### Volume per atom and elastic constant C11 for crystals with the half-Heusler structure

For 14 crystals with the half-Heusler structure, the table reports volume per atom and elastic constant C11. All entries come from r2SCAN calculations run in GPAW 26.7.0.

| crystal | volume per atom (Å³) | C11 (GPa) |
|---|---|---|
| LiZnSb | 21.240 | 80.2 |
| LiInGe | 20.982 | 99.2 |
| AlGaCu | 15.690 | 155.6 |
| LiMgSb | 21.222 | 55.9 |
| TiFeTe | 16.653 | 300.9 |
| TiRuTe | 18.896 | 240.1 |
| HfPtSi | 18.688 | 244.6 |
| NaAlGe | 21.062 | 114.3 |
| CaMgGe | 25.842 | 103.6 |
| LiMgCd | 22.420 | 27.8 |
| LiGaGe | 17.683 | 103.0 |
| AlAgGe | 19.421 | 86.6 |
| HfNiGe | 16.434 | 277.5 |
| LiCdBi | 26.837 | 56.5 |

Elastic constant C11 and volume per atom tend to move in opposite directions here: where the elastic constant C11 is higher, the volume per atom is usually smaller. For CaMgGe (elastic constant C11 103.6 GPa, volume per atom 25.842 Å³) and LiMgSb (elastic constant C11 55.9 GPa, volume per atom 21.222 Å³), the tendency fails: the higher elastic constant C11 belongs to CaMgGe, yet its volume per atom is larger.